## Point defects in crystals that contain cobalt: density of states near the Fermi level and maximum atomic spin moment

Each of the 14 point defects in crystals that contain cobalt in the table was calculated with r2SCAN in the unnamed code, and the table gives the resulting density of states near the Fermi level and maximum atomic spin moment.

```
crystal,crystal structure,defect,DOS within 0.4 eV of the Fermi level (states/eV per atom),max. spin moment of an atom (μB)
MnCo2Sn,Heusler,"Bi-doped, cell of 32 atoms",0.50,3.5
Co,fcc,"far pair of Pb dopants, cell of 27 atoms",0.85,2.0
Co9Ge4B2,I-42m,"Co interstitial, cell of 31 atoms",0.52,1.2
Ti4Co7Ge6,Im-3m,14.3% Au,0.60,1.2
Co2B,I4/mcm,"Ni-doped, cell of 24 atoms",0.67,1.5
Hf3NbCo8,R3m,"Co-on-Hf antisite (next to 12 Co, 3 Hf and 1 Nb), cell of 36 atoms",0.94,1.7
TiCoF6,Fm-3m,"F vacancy, cell of 31 atoms",0.38,2.5
FeCo2Ge,Heusler,25% Ni,0.44,3.1
TaCo4Ir,F-43m,"Rh-doped, cell of 24 atoms",0.98,1.9
TaCo3,Cu3Au type,"Ta vacancy, cell of 31 atoms",0.62,1.4
CoNiRu2,Pmmm,6.25% Fe,1.14,3.1
Nb2Co7Mo4,R3m,25% Fe,1.00,2.8
Co5Ni4,I4/mmm,"far pair of Au dopants, cell of 27 atoms",0.86,2.0
Co2NiMo2,I4/mmm,"Zn-doped, cell of 25 atoms",0.80,1.8
```

Knowing the maximum atomic spin moment of a crystal in this set says little about its density of states near the Fermi level.